**Calculated values of density and mean nearest-neighbour distance for crystals of space group P2/m that contain nitrogen**

For 7 crystals of space group P2/m that contain nitrogen, the density and mean nearest-neighbour distance were calculated with PET-MAD-S 1.6 using UPET 0.3.1. The results are tabulated below. The mean atomic mass column followed directly from each formula and was not calculated.

| crystal | density (g/cm³) | mean atomic mass (u) | mean nearest-neighbour distance (Å) |
|---|---|---|---|
| YSc4BN6 | 4.466 | 30.30 | 2.1152 |
| YSc4AlN6 | 4.597 | 31.65 | 2.2065 |
| YSc4GaN6 | 5.037 | 35.21 | 2.2231 |
| YSc4InN6 | 5.361 | 38.97 | 2.2667 |
| Zr2TiMoN4 | 7.274 | 47.79 | 2.1860 |
| Zr4CN3 | 7.087 | 52.37 | 2.3007 |
| La4H2N3F | 6.004 | 61.87 | 2.4439 |

Across the table, the density ranged from 4.466 g/cm³ for YSc4BN6 to 7.274 g/cm³ for Zr2TiMoN4. A higher density tended to go with a higher mean atomic mass. An exception appeared between Zr2TiMoN4 and La4H2N3F. The density was 7.274 g/cm³ for Zr2TiMoN4 and 6.004 g/cm³ for La4H2N3F, but the mean atomic mass was 47.79 u and 61.87 u, so the mean atomic mass of Zr2TiMoN4 was lower. Although its atoms were heavier on average, La4H2N3F had the lower density of the two. This followed from its larger volume per atom (17.11 Å³ for La4H2N3F, 10.91 Å³ for Zr2TiMoN4), since density is mean atomic mass over volume per atom. Down one group of the periodic table, the density rose steadily: YSc4BN6 4.466 g/cm³, YSc4AlN6 4.597 g/cm³, YSc4GaN6 5.037 g/cm³, YSc4InN6 5.361 g/cm³.